Calculated substitution energy, distance to the site's neighbours and change in volume per atom are given below for 16 bismuth-doped crystals. All values were obtained with PBE+D3(BJ) using VASP.

| crystal | crystal structure | defect | substitution energy (eV) | mean distance to neighbours (Å) | change in volume (%) |
|---|---|---|---|---|---|
| Te | P3_121 | Bi-doped, +1.2% biaxial strain in the (0001) plane, cell of 27 atoms | −0.22 | 2.9902 | −0.71 |
| GeSn3Se8 | P-3m1 | Bi-doped, cell of 36 atoms | 0.81 | 2.8626 | −0.36 |
| HfSnTe2S2 | P3m1 | Bi-doped, −0.5% biaxial strain in the (0001) plane, cell of 24 atoms | 0.39 | 2.8971 | 0.65 |
| TaWMo2Se8 | P3m1 | Bi-doped, cell of 36 atoms | 1.85 | 3.0249 | 0.66 |
| Sn3Se4S2 | P3m1 | Bi-doped, cell of 36 atoms | 0.98 | 2.7863 | 0.84 |
| ZrHfS4 | C2/m | Bi-doped, cell of 36 atoms | 4.86 | 2.7533 | 0.94 |
| WMoTeSe3 | P3m1 | Bi-doped, cell of 36 atoms | 2.25 | 2.8793 | 1.06 |
| PtSnSe2S2 | Pm | Bi-doped, cell of 24 atoms | 1.17 | 2.8896 | 1.39 |
| ZrSnSeS3 | P3m1 | Bi-doped, cell of 24 atoms | 1.21 | 2.7149 | 1.41 |
| PtSe2 | CdI2 type | Bi-doped, +1.6% biaxial strain in the (0001) plane, cell of 27 atoms | 0.24 | 2.7250 | 1.99 |
| W3MoSe4S4 | P3m1 | Bi-doped, cell of 36 atoms | 2.92 | 2.8871 | 2.15 |
| NbWS4 | P-6m2 | Bi-doped, cell of 24 atoms | 1.92 | 3.0292 | 2.87 |
| Mo4TeSeS6 | Pm | Bi-doped, cell of 24 atoms | 2.29 | 2.8665 | 2.90 |
| Ta2CS2 | R-3m | Bi-doped, cell of 35 atoms | 2.09 | 2.9854 | 3.29 |
| W2Mo2Se7S | P3m1 | Bi-doped, cell of 36 atoms | 4.71 | 2.8037 | 3.40 |
| Mo4SeS7 | Pm | Bi-doped, cell of 24 atoms | 6.06 | 2.6258 | 5.00 |

Bi-doped Mo4SeS7 has the highest substitution energy in the table, at 6.06 eV, while Bi-doped Te has the lowest, at −0.22 eV. There is a broad tendency for the substitution energy and the change in volume per atom to rise together, with some exceptions. Bi-doped TaWMo2Se8 does not follow this pattern: its substitution energy is higher than that of Bi-doped PtSe2 (1.85 eV against 0.24 eV), yet its change in volume per atom is smaller (0.66 % against 1.99 %). Another exception is Bi-doped ZrHfS4, whose substitution energy of 4.86 eV is higher than the 1.92 eV of Bi-doped NbWS4, while its change in volume per atom of 0.94 % is nonetheless smaller than that of Bi-doped NbWS4, which is 2.87 %. Averaged over the 6 crystals that contain molybdenum, the substitution energy is 3.35 eV, compared with 1.34 eV for the others.